Computed density of states near the Fermi level and work function for films with (100) faces

Below are 8 films with (100) faces with their density of states near the Fermi level and work function, each calculated with HSE06 using the unnamed code. The geometries rest on a prior relaxation with r2SCAN, a different method from the one used for the values.

| crystal | crystal structure | film | DOS within 0.2 eV of the Fermi level (states/eV per atom) | work function (eV) |
|---|---|---|---|---|
| Nb8Sn(100) | I4/mmm | 9.8 Å | 0.845 | 3.810 |
| ThAu2Si2(100) | I4/mmm | 4.3 Å | 0.302 | 4.125 |
| Ta6Nb(100) | C2/m | 15.4 Å | 1.009 | 4.125 |
| ThOsSi3(100) | I4mm | 10.5 Å | 0.289 | 4.179 |
| YPd2Ge2(100) | I4/mmm | 8.4 Å | 0.457 | 4.287 |
| Al4CoNiRu2(100) | I4/mmm | 6.2 Å | 0.316 | 4.750 |
| RuB2(100) | Pmmn | 14.3 Å | 0.157 | 5.053 |
| Ca2CuCl2O2(100) | I4/mmm | 7.6 Å | 0.211 | 5.330 |

At 1.009 states/eV per atom, the density of states near the Fermi level of Ta6Nb(100) is the highest in the table. The lowest density of states near the Fermi level belongs to RuB2(100), with 0.157 states/eV per atom. A higher density of states near the Fermi level generally goes along with a smaller work function in this table, although the trend is not strict.

Compared with ThAu2Si2(100), YPd2Ge2(100) has a higher density of states near the Fermi level (0.457 states/eV per atom against 0.302 states/eV per atom) and still a work function that is larger (4.287 eV against 4.125 eV). Another exception appears with ThOsSi3(100) and Al4CoNiRu2(100). Although Al4CoNiRu2(100) has the higher density of states near the Fermi level, 0.316 states/eV per atom compared with 0.289 states/eV per atom for ThOsSi3(100), its work function of 4.750 eV is larger than that of ThOsSi3(100), which is 4.179 eV.